Calculated electron affinity, band gap and ionisation energy for films with (100) faces

Calculations with HSE06@PBE in GPAW gave the electron affinity, band gap and ionisation energy listed here. The table holds 12 films with (100) faces. These calculations start from structures relaxed with PBEsol.

```
crystal,crystal structure,film,electron affinity (eV),band gap (eV),ionisation energy (eV)
BaZnAsF(100),P4/nmm,6.3 Å,2.6,1.261,3.89
Rb2S3(100),Cmc2_1,11.0 Å,2.7,2.492,5.20
AlGaInAs3(100),–,"8 Å, As at the surface",3.8,1.608,5.36
Ga2InAs2P(100),Imm2,4.0 Å,3.5,2.153,5.62
Ga3As2P(100),Imm2,3.9 Å,3.4,2.322,5.74
Zn5Te4Se(100),I-4,9.5 Å,3.6,2.169,5.75
CdHgS2(100),Pmn2_1,4.2 Å,3.7,2.783,6.52
Mg3H2Cl4(100),–,"7 Å, Cl at the surface",2.6,5.678,8.28
ZrHfO4(100),P2_1,5.0 Å,3.3,5.140,8.40
MgSiO3(100),C2/m,12.3 Å,2.6,6.477,9.10
ZrGeO4(100),Cmmm,6.5 Å,5.8,3.396,9.23
SiO2(100),P4_32_12,7.5 Å,1.8,7.608,9.40
```

Sort the crystals by band gap. The ionisation energy then mostly rises along the list. So a larger band gap tends to go with a higher ionisation energy. The tendency does not hold for Rb2S3(100) and Ga2InAs2P(100). The band gap is 2.492 eV for Rb2S3(100) and 2.153 eV for Ga2InAs2P(100). The ionisation energy is 5.20 eV for Rb2S3(100) and 5.62 eV for Ga2InAs2P(100), so lower for Rb2S3(100).